I used UPET 0.3.1 with PET-OMat-S to calculate the shear modulus, transverse speed of sound, formation energy and Poisson's ratio of 15 crystals that contain strontium, and the table lists the results.

| crystal | shear modulus (GPa) | transverse speed of sound (km/s) | formation energy (eV/atom) | Poisson's ratio |
|---|---|---|---|---|
| Sr2PCl (R-3m) | 17.6 | 2.31 | −1.7544 | 0.25 |
| SrCaAsCl (Pmmm) | 24.3 | 2.67 | −1.6536 | 0.22 |
| Sr4GeBr4 (P-43m) | 4.0 | 1.11 | −1.5171 | 0.42 |
| Sr2CdMoS6 (I4/m) | 18.0 | 2.08 | −0.9704 | 0.36 |
| Ba2SrCaLi4Bi4 (C2/m) | 21.3 | 1.94 | −0.8090 | 0.20 |
| SrLiGaP2 (I-4m2) | 26.3 | 2.65 | −0.7819 | 0.29 |
| BaSrAl2Pt2 (Pmm2) | 11.3 | 1.27 | −0.7621 | 0.40 |
| Sr2CrFeSe6 (Fm-3m) | 3.7 | 0.84 | −0.7420 | 0.46 |
| Sr3GaN3 (P6_3/m) | 37.6 | 2.88 | −0.6825 | 0.24 |
| BaSrSn (half-Heusler) | 11.3 | 1.67 | −0.5805 | 0.28 |
| Sr3Ca5In2Bi2 (Fmm2) | 12.2 | 1.71 | −0.5175 | 0.29 |
| SrCaLiPt (Cm) | 12.7 | 1.68 | −0.5116 | 0.25 |
| SrZrSi2 (Amm2) | 39.1 | 3.04 | −0.4322 | 0.20 |
| SrAg2BiP (I4mm) | 16.6 | 1.51 | −0.3390 | 0.35 |
| SrLi2Ga (R-3m) | 8.5 | 1.72 | −0.1939 | 0.31 |

A higher transverse speed of sound usually goes together with a higher shear modulus in this table. Compared with SrAg2BiP, SrLi2Ga has a higher transverse speed of sound, 1.72 km/s against 1.51 km/s. Its shear modulus, however, is lower: 8.5 GPa for SrLi2Ga and 16.6 GPa for SrAg2BiP. The shear modulus ranges from 3.7 GPa for Sr2CrFeSe6 to 39.1 GPa for SrZrSi2.